**Crystals of space group P4mm and their minimum direct gap and lattice parameter a**

This table holds the minimum direct gap and lattice parameter a of 12 crystals of space group P4mm. The numbers come from rVV10 calculations run in VASP. The mean atomic mass is taken from the formula. It is not a result of the calculations.

```json
[
  {"crystal": "MgGe2SnO4", "minimum direct gap (eV)": 1.87, "a (Å)": 3.82, "mean atomic mass (u)": 44.03},
  {"crystal": "PbTiO3", "minimum direct gap (eV)": 2.63, "a (Å)": 3.90, "mean atomic mass (u)": 60.61},
  {"crystal": "MgSn3O4", "minimum direct gap (eV)": 1.80, "a (Å)": 3.91, "mean atomic mass (u)": 55.55},
  {"crystal": "TiSnPb2O6", "minimum direct gap (eV)": 2.30, "a (Å)": 3.91, "mean atomic mass (u)": 67.70},
  {"crystal": "ZnSnO2", "minimum direct gap (eV)": 1.79, "a (Å)": 3.93, "mean atomic mass (u)": 54.02},
  {"crystal": "SrTi2PbO6", "minimum direct gap (eV)": 2.35, "a (Å)": 3.95, "mean atomic mass (u)": 48.65},
  {"crystal": "In2CdSnO4", "minimum direct gap (eV)": 0.34, "a (Å)": 4.00, "mean atomic mass (u)": 65.59},
  {"crystal": "SnPbO3", "minimum direct gap (eV)": 1.61, "a (Å)": 4.14, "mean atomic mass (u)": 74.78},
  {"crystal": "PbZrO3", "minimum direct gap (eV)": 2.54, "a (Å)": 4.17, "mean atomic mass (u)": 69.28},
  {"crystal": "ZrTiPb2O6", "minimum direct gap (eV)": 2.76, "a (Å)": 5.71, "mean atomic mass (u)": 64.95},
  {"crystal": "ZrSnPb2O6", "minimum direct gap (eV)": 2.39, "a (Å)": 5.87, "mean atomic mass (u)": 72.03},
  {"crystal": "ZrHfPb2O6", "minimum direct gap (eV)": 2.28, "a (Å)": 5.89, "mean atomic mass (u)": 78.01}
]
```

MgGe2SnO4 has the smallest lattice parameter a of all entries. ZrHfPb2O6 has the largest lattice parameter a. Compare the lattice parameter a and mean atomic mass columns. Mostly, where the lattice parameter a is larger, the mean atomic mass is higher too. Compare SrTi2PbO6 (lattice parameter a 3.95 Å, mean atomic mass 48.65 u) with PbTiO3 (lattice parameter a 3.90 Å, mean atomic mass 60.61 u). SrTi2PbO6 has the larger lattice parameter a, yet the lower mean atomic mass. Take the 4 crystals that contain zirconium. On average, their lattice parameter a is 5.41 Å. The other crystals average 3.94 Å. Similar lattice parameter a does not mean similar mean atomic mass. TiSnPb2O6 has 3.91 Å and SrTi2PbO6 has 3.95 Å. But the mean atomic mass is 67.70 u for TiSnPb2O6 and 48.65 u for SrTi2PbO6.

These calculations do not show whether all of these crystals can be made. Some exist only on paper.